The table covers 13 point defects in crystals that contain lutetium. Their distance to the site's neighbours and change in volume per atom were not measured but calculated, using PET-OMAD-S as implemented in UPET.

| crystal | crystal structure | defect | mean distance to neighbours (Å) | change in volume (%) |
|---|---|---|---|---|
| LuOs2 | P6_3/mmc | 25% Ta | 3.07 | -2.365 |
| LuGa3 | Cu3Au type | 25% Ta | 2.85 | -3.873 |
| LuH2 | fluorite | N-doped, cell of 24 atoms | 2.12 | 1.322 |
| LuCu5 | F-43m | Pt-doped, cell of 24 atoms | 2.53 | 1.601 |
| Lu2Zn17 | R-3m | Ga-doped, cell of 38 atoms | 2.61 | 0.422 |
| LuSc2N3 | P-3m1 | 8.33% C | 2.26 | 0.929 |
| LuNiBi | I-4m2 | Pb-doped, −1% biaxial strain in the (001) plane, cell of 24 atoms | 2.73 | -0.070 |
| LuSe | rock salt | Zr-doped, cell of 32 atoms | 2.81 | -1.825 |
| LuYN2 | P-3m1 | 5.56% S | 2.60 | 2.356 |
| NaLuS2 | R-3m | Cd-doped, cell of 28 atoms | 2.75 | -1.598 |
| Lu2TlAg | Heusler | 25% Au | 3.09 | -0.303 |
| LuInAu2 | Heusler | Pb-doped, cell of 32 atoms | 3.05 | 0.813 |
| LuOs3B2 | P6/mmm | Pt-doped, cell of 36 atoms | 2.21 | 0.240 |

In most pairs of crystals, the one with the larger distance to the site's neighbours had the smaller change in volume per atom. Not every pair followed it. LuYN2 with 5.56% S had a larger distance to the site's neighbours than Pt-doped LuOs3B2 (2.60 Å against 2.21 Å), but a change in volume per atom of 2.356 %, which was larger than the 0.240 % of Pt-doped LuOs3B2.

Another exception was found for Lu2TlAg with 25% Au, which had a larger distance to the site's neighbours than LuGa3 with 25% Ta (3.09 Å and 2.85 Å) but a change in volume per atom that was larger (-0.303 % and -3.873 %). A close match in distance to the site's neighbours (3.07 Å for LuOs2 with 25% Ta, 3.05 Å for Pb-doped LuInAu2) did not carry over to the change in volume per atom, which was -2.365 % and 0.813 % respectively.